## Calculated density, elastic constant C12 and Poisson's ratio of crystals that contain lead

Listed: density, elastic constant C12 and Poisson's ratio of 14 crystals that contain lead, computed with PET-MAD-S 1.6 in UPET.

```json
[
  {"crystal": "Pb3C", "structure": "P-4m2", "density (g/cm³)": 9.5, "C12 (GPa)": 42.53, "Poisson's ratio": 0.45},
  {"crystal": "YPb2", "structure": "P6/mmm", "density (g/cm³)": 9.6, "C12 (GPa)": 68.42, "Poisson's ratio": 0.42},
  {"crystal": "Pd2Pb3", "structure": "P-3m1", "density (g/cm³)": 11.5, "C12 (GPa)": 55.29, "Poisson's ratio": 0.41},
  {"crystal": "Cu2HgPbS4", "structure": "I-42m", "density (g/cm³)": 6.2, "C12 (GPa)": 56.27, "Poisson's ratio": 0.36},
  {"crystal": "PbF2", "structure": "fluorite", "density (g/cm³)": 7.8, "C12 (GPa)": 56.38, "Poisson's ratio": 0.35},
  {"crystal": "CdPbAs2", "structure": "P-4m2", "density (g/cm³)": 6.5, "C12 (GPa)": 29.80, "Poisson's ratio": 0.34},
  {"crystal": "Pb2IN", "structure": "R-3m", "density (g/cm³)": 8.8, "C12 (GPa)": 46.80, "Poisson's ratio": 0.33},
  {"crystal": "CdPbS2", "structure": "R-3m", "density (g/cm³)": 6.8, "C12 (GPa)": 52.57, "Poisson's ratio": 0.33},
  {"crystal": "MoGePbO6", "structure": "P312", "density (g/cm³)": 6.5, "C12 (GPa)": 124.33, "Poisson's ratio": 0.33},
  {"crystal": "ZnCdPb2As4", "structure": "I-4", "density (g/cm³)": 6.6, "C12 (GPa)": 42.02, "Poisson's ratio": 0.31},
  {"crystal": "SnPb6Se7", "structure": "R-3m", "density (g/cm³)": 7.7, "C12 (GPa)": 26.94, "Poisson's ratio": 0.30},
  {"crystal": "Li3Pb", "structure": "Fm-3m", "density (g/cm³)": 5.1, "C12 (GPa)": 23.39, "Poisson's ratio": 0.25},
  {"crystal": "K2Pb2SbP", "structure": "P3m1", "density (g/cm³)": 5.2, "C12 (GPa)": 14.69, "Poisson's ratio": 0.24},
  {"crystal": "Ge2PbTe3", "structure": "P-3m1", "density (g/cm³)": 6.9, "C12 (GPa)": 16.26, "Poisson's ratio": 0.23}
]
```

A tendency is seen: as the elastic constant C12 rises, the Poisson's ratio mostly rises with it. Compare MoGePbO6 (elastic constant C12 124.33 GPa, Poisson's ratio 0.33) with Pb3C (elastic constant C12 42.53 GPa, Poisson's ratio 0.45). MoGePbO6 has the higher elastic constant C12, yet the lower Poisson's ratio. Similar elastic constant C12 does not imply similar Poisson's ratio, as shown by Pb3C (42.53 GPa, 0.45) and ZnCdPb2As4 (42.02 GPa, 0.31). At 124.33 GPa, the elastic constant C12 of MoGePbO6 is the highest in the table. The lowest is that of K2Pb2SbP, at 14.69 GPa.